Maximum gap near the Fermi level and substitution energy in antimony-doped crystals from calculations

For 17 antimony-doped crystals, the maximum gap near the Fermi level and substitution energy were calculated with PBE. The calculations were done in GPAW 26.7.0. The table shows the results.

| crystal | crystal structure | defect | max. gap near the Fermi level (eV) | substitution energy (eV) |
|---|---|---|---|---|
| C | diamond | Sb-doped, cell of 54 atoms | 3.52 | 15.9 |
| TlAgSe | Pnma | Sb-doped, cell of 24 atoms | 0.33 | 1.2 |
| Mg4Se3S | Pm-3m | Sb-doped, cell of 32 atoms | 1.09 | 3.5 |
| SiGe | R3m | Sb-doped, cell of 42 atoms | 0.25 | 1.0 |
| MgF2 | rutile | Sb-doped, +1.5% biaxial strain in the (001) plane, cell of 24 atoms | 3.35 | 7.2 |
| Cd2HgS3 | Imm2 | Sb-doped, cell of 30 atoms | 0.22 | 2.0 |
| Rb2TiCl6 | Fm-3m | Sb-doped, cell of 36 atoms | 1.23 | 4.3 |
| ZnTe | zinc blende | Sb-doped, cell of 32 atoms | 1.01 | 1.4 |
| SnSiO4 | P2 | Sb-doped, cell of 36 atoms | 1.62 | 1.4 |
| MgHgSe2 | P-4m2 | Sb-doped, cell of 32 atoms | 0.38 | 2.3 |
| GeSn2Te2S | P3m1 | Sb-doped, cell of 24 atoms | 0.36 | 0.6 |
| MgZnO2 | R-3m | Sb-doped, −1.6% biaxial strain in the (0001) plane, cell of 28 atoms | 2.10 | 7.7 |
| Si4Ge | R3m | Sb-doped, cell of 30 atoms | 0.53 | 1.1 |
| MoS2 | – | Sb-doped, sheet, cell of 36 atoms | 0.76 | 5.2 |
| RbLaAl2As2 | Pm | Sb-doped, cell of 24 atoms | 0.30 | 0.4 |
| Zn3CdSeS3 | Cm | Sb-doped, +1.6% biaxial strain in the (001) plane, cell of 32 atoms | 0.59 | 2.3 |
| CdS | NiAs type | Sb-doped, cell of 36 atoms | 0.32 | 1.1 |

The maximum gap near the Fermi level and the substitution energy seem to rise together. There may be exceptions to this. Comparing Sb-doped GeSn2Te2S and Sb-doped Cd2HgS3 shows an exception. The maximum gap near the Fermi level is larger for Sb-doped GeSn2Te2S (0.36 eV) than for Sb-doped Cd2HgS3 (0.22 eV). The substitution energy, however, is lower for Sb-doped GeSn2Te2S (0.6 eV) than for Sb-doped Cd2HgS3 (2.0 eV). Sb-doped C has a substitution energy of 15.9 eV. This is the highest substitution energy in the table. Sb-doped RbLaAl2As2 has the lowest substitution energy, at 0.4 eV.

Every defect in this list is neutral. Atoms are exchanged with the pure elements to form it, and the energies are given on that basis.